Using LDA in the unnamed plane-wave code, we calculated the volume per atom, formation energy and density of 14 crystals that contain tungsten, and the results are listed below. The mean atomic mass is not a calculated result. It follows directly from the formula.

| crystal | volume per atom (Å³) | formation energy (eV/atom) | mean atomic mass (u) | density (g/cm³) |
|---|---|---|---|---|
| Zr2HfWCl12 (R-3m) | 28.301 | -1.54 | 60.6 | 3.56 |
| Zr2HfWBr12 (R-3m) | 33.734 | -1.17 | 94.0 | 4.63 |
| Zr2HfWF12 (R-3m) | 16.424 | -3.13 | 48.3 | 4.88 |
| WMoO6 (P42_12) | 12.913 | -2.34 | 47.0 | 6.04 |
| TiAl4W (Amm2) | 14.784 | -0.23 | 56.6 | 6.36 |
| CaWO4 (I4_1/a) | 12.180 | -2.97 | 48.0 | 6.54 |
| TiNbW2Se4S4 (P-6m2) | 18.648 | -0.95 | 79.4 | 7.07 |
| Zr4W3MoSi8 (Pm) | 15.303 | -0.49 | 77.3 | 8.39 |
| CoPd2W2Si4 (P3m1) | 14.598 | 0.04 | 83.5 | 9.50 |
| WMo3N4 (P-3m1) | 9.700 | -0.78 | 66.0 | 11.29 |
| WSn2 (P6_222) | 18.748 | 0.41 | 140.4 | 12.44 |
| Hf5WMo2N8 (Pm) | 10.724 | -1.48 | 86.3 | 13.36 |
| Hf3W3Mo2N8 (Pm) | 10.326 | -1.19 | 86.9 | 13.98 |
| Hf3W3C5N (P31m) | 11.009 | -0.40 | 96.8 | 14.59 |

The table spans density values from 3.56 g/cm³ for Zr2HfWCl12 up to 14.59 g/cm³ for Hf3W3C5N. There is a general tendency for the volume per atom to be smaller in crystals whose density is higher. Counterexample: WSn2, density 12.44 g/cm³, volume per atom 18.748 Å³, against WMoO6, density 6.04 g/cm³, volume per atom 12.913 Å³. The density is higher for WSn2, the volume per atom larger. Why is WSn2 denser than WMoO6 when its volume per atom is larger? Its mean atomic mass is 140.4 u, while that of WMoO6 is 47.0 u. With density equal to mean atomic mass over volume per atom, the heavier atoms outweigh the extra volume. Moving one element down its group gives the series Zr2HfWF12 4.88 g/cm³, Zr2HfWCl12 3.56 g/cm³, Zr2HfWBr12 4.63 g/cm³. Here the density neither rises nor falls steadily. Calculations of this kind say nothing about whether all these crystals can be made. Some of them exist only as predictions.